## Minimum direct gaps of crystals of space group P3m1

We look at the minimum direct gaps of 11 crystals of space group P3m1. The numbers are calculated, not measured. The method is HSE03, and the program is VASP. The crystal structures were relaxed beforehand with PBE. The mean atomic mass is not a calculated result. It follows directly from the formula.

```
crystal     minimum direct gap (eV)  mean atomic mass (u)
Ga3AsP2                        1.69                    58
LaYO3                          5.72                    55
Zn2Cd4TeS5                     0.96                    72
ZnCdTeSe                       0.54                    96
Al3AsP2                        2.95                    36
ZnCdTe2                        1.31                   108
Mg6TeSe2S3                     2.01                    44
Al2GaSb2As                     0.60                    74
In3AsP2                        0.58                    80
Mg2Cd4TeS5                     1.03                    66
Al2AsP                         2.44                    40
```

The largest minimum direct gap in the table is that of LaYO3. The smallest is that of ZnCdTeSe. A higher mean atomic mass usually means a smaller minimum direct gap in this table. The link is a tendency, not an exact one. One exception is ZnCdTe2 against Al2GaSb2As. ZnCdTe2 has the higher mean atomic mass (108 u against 74 u). Yet its minimum direct gap is larger: 1.31 eV against 0.60 eV. In Al3AsP2 2.95 eV, Ga3AsP2 1.69 eV, In3AsP2 0.58 eV, one element moves down its group. At each step the minimum direct gap decreases. The 4 crystals that contain cadmium have a mean minimum direct gap of 0.96 eV. The others have a mean of 2.28 eV.